### Defect formation energy, maximum shift of a host atom and outward shift of the neighbours in point defects in crystals that contain cadmium

This entry collects defect formation energy, maximum shift of a host atom and outward shift of the neighbours for 9 point defects in crystals that contain cadmium. None of the values is measured: I calculated all of them in MACE with MACE-MPA-0.

```
crystal	crystal structure	defect	defect formation energy (eV)	max. shift of a host atom (Å)	mean outward shift of neighbours (Å)
CdTe	zinc blende	Te vacancy, cell of 31 atoms	2.5	0.93	-0.11
Cd3CoS4	Amm2	S vacancy (next to 2 Cd and 2 Co), cell of 31 atoms	2.4	0.90	0.68
CdPb5TeS5	Cm	Pb vacancy (site 5 of 5), cell of 23 atoms	1.6	0.78	0.11
Zn2BeCd3S6	P3m1	Zn-on-Cd antisite (site 2 of 3), cell of 36 atoms	-0.5	0.47	-0.17
Cd2Hg2Te3Se	R3m	Cd vacancy (next to 4 Te), cell of 31 atoms	1.5	0.23	-0.21
Cd2SeS	P3m1	Cd vacancy (next to 3 S and 1 Se), cell of 35 atoms	2.2	0.17	-0.08
ZnCd5O6	P-3m1	O vacancy (site 3 of 3), cell of 35 atoms	3.3	0.15	0.06
Cd5Te2SeS2	R3m	Se-on-Te antisite (site 1 of 2), cell of 30 atoms	-0.4	0.15	-0.14
Al2CdS4	spinel	Cd vacancy, cell of 27 atoms	2.7	0.08	-0.07
```

Of the crystals listed, the Te vacancy in CdTe has the largest maximum shift of a host atom, 0.93 Å, and the Cd vacancy in Al2CdS4 the smallest, 0.08 Å. I find no clear connection between maximum shift of a host atom and defect formation energy among these crystals. A mean maximum shift of a host atom of 0.18 Å for the 3 crystals that contain selenium stands against a mean of 0.55 Å for all others. I treat the defects as neutral and take their energies for atoms exchanged with the pure elements.